This table contains maximum atomic spin moment and Fermi velocity of 11 crystals that contain cobalt. The values come from optB86b-vdW calculations run in VASP 6.6.1. Prior to these calculations, all structures had been relaxed with PBEsol.

| crystal | structure | max. spin moment of an atom (μB) | mean Fermi velocity (×10⁵ m/s) |
|---|---|---|---|
| CoNi2 | fluorite | 1.7 | 1.339 |
| CoCu2 | fluorite | 1.4 | 1.464 |
| CoAg2 | fluorite | 1.7 | 1.760 |
| CoRh2 | fluorite | 1.8 | 2.089 |
| MnFeCoPt | P4mm | 3.4 | 2.752 |
| FeCo3 | R-3m | 2.2 | 2.882 |
| CoAg | WC type | 1.7 | 2.971 |
| MnCo | CsCl type | 2.7 | 2.995 |
| CoCu | WC type | 1.5 | 3.024 |
| CoRu2 | fluorite | 0.9 | 3.101 |
| FeCo | Cmmm | 2.5 | 3.515 |

No clear relation between Fermi velocity and maximum atomic spin moment is seen in this table.